The table below lists elastic constant C12 and volume per atom for 12 crystals that contain hafnium, calculated with MACE-MPA-0 in MACE.

```
crystal     structure  C12 (GPa)  volume per atom (Å³)
Hf3TiC4         Pm-3m      124.8                12.129
Hf5SnN8          R-3m      135.9                13.228
Hf2Ta3C5       I4/mmm      222.1                11.643
HfNbCrN3         P3m1      209.1                10.249
HfNbS4          P-4m2      119.3                19.547
Ba2Hf3PbO9     P4/mmm       97.2                14.709
HfS           WC type       87.7                17.160
Hf2Ti2VN5      I4/mmm      193.0                10.460
HfTiNb2Si4        R3m       61.6                17.086
Zr2HfNbO8         I-4      132.9                11.505
Zr4HfCN4          R3m      159.0                12.276
MgHfN2           P3m1      122.0                12.570
```

The elastic constant C12 is highest for Hf2Ta3C5, with 222.1 GPa, and lowest for HfTiNb2Si4, with 61.6 GPa. There is a tendency for the elastic constant C12 to go down as the volume per atom goes up, with some exceptions. The tendency does not hold for Hf5SnN8 and Hf3TiC4. Although Hf5SnN8 has the larger volume per atom, 13.228 Å³ compared with 12.129 Å³, its elastic constant C12 of 135.9 GPa is higher than the 124.8 GPa of Hf3TiC4. Hf2Ta3C5 likewise does not follow the pattern when set beside Hf2Ti2VN5. With 11.643 Å³ against 10.460 Å³, its volume per atom is larger, while its elastic constant C12 is higher: 222.1 GPa for Hf2Ta3C5 and 193.0 GPa for Hf2Ti2VN5. With volumes per atom of 11.643 Å³ and 11.505 Å³, Hf2Ta3C5 and Zr2HfNbO8 are close in volume per atom, yet the elastic constant C12 is 222.1 GPa for Hf2Ta3C5 and 132.9 GPa for Zr2HfNbO8. Taking the 5 crystals that contain nitrogen separately, their mean elastic constant C12 comes to 163.8 GPa, while the others average 120.8 GPa.